The following table gives the lattice parameter c and volume per atom of 10 crystals of space group I2_12_12_1 that contain arsenic, as calculated with PET-OMAD-S in UPET 0.3.1.

```
crystal     c (Å)  volume per atom (Å³)
ZnSiAsP   10.6938                19.988
ZnPbAsP   11.8355                24.822
MgGeSbAs  11.6236                27.676
CdSnAsP   11.8092                26.452
CdSiAsP   10.7295                22.246
ZnSnAsP   11.5372                23.605
MgSiSbAs  11.1471                26.371
AlGaAsP   11.1161                21.498
GaInAsN   10.4501                18.408
ZnGeAsP   10.9613                20.996
```

The largest lattice parameter c in the table was found for ZnPbAsP (11.8355 Å), the smallest for GaInAsN (10.4501 Å). Crystals with a larger volume per atom generally also had a larger lattice parameter c. This did not hold for MgGeSbAs and ZnPbAsP. The volume per atom of MgGeSbAs, 27.676 Å³, exceeded that of ZnPbAsP, 24.822 Å³, but the lattice parameter c of MgGeSbAs was smaller, at 11.6236 Å against 11.8355 Å. Averaged over the 3 crystals that contain silicon, the lattice parameter c was 10.8568 Å, compared with 11.3333 Å for the remaining crystals. In the series ZnSiAsP 10.6938 Å, ZnGeAsP 10.9613 Å, ZnSnAsP 11.5372 Å, ZnPbAsP 11.8355 Å, where a single element was replaced by the next one down its group, the lattice parameter c rose at each step.